Listed here are 10 crystals that contain selenium, each with its minimum direct gap, density and effective electron mass as calculated in GPAW at the PBE+D3(BJ) level.

```
crystal      structure  minimum direct gap (eV)  density (g/cm³)  electron mass (mₑ)
Ga3InSe4            Cm                    0.578              5.2                0.09
Ga4TeSe3            Cm                    0.562              5.1                0.11
CdSbSe3           C2/m                    0.643              5.8                0.11
Bi3SbTe3Se3         Pm                    0.331              7.5                0.11
Zn2SeS           P-4m2                    1.646              4.8                0.14
MgCdSeS           P3m1                    1.290              4.1                0.16
Sn3Se5S           P3m1                    0.808              5.8                0.28
MoTeSe          P6_3mc                    1.293              7.7                0.49
W3MoTe4Se4        Pmm2                    0.852              9.2                0.57
Al4Se3S          P-6m2                    2.078              3.3                0.68
```

- As a rule of thumb for this table, a larger minimum direct gap goes along with a larger effective electron mass, though not in every case.
- Zn2SeS and W3MoTe4Se4 break the pattern: Zn2SeS has the larger minimum direct gap of the two (1.646 eV versus 0.852 eV), and still its effective electron mass (0.14 mₑ) is smaller than that of W3MoTe4Se4 (0.57 mₑ).
- Ga3InSe4 and Bi3SbTe3Se3 also go against the tendency. The minimum direct gap of Ga3InSe4 is larger at 0.578 eV, compared with 0.331 eV for Bi3SbTe3Se3, but its effective electron mass is smaller, 0.09 mₑ against 0.11 mₑ.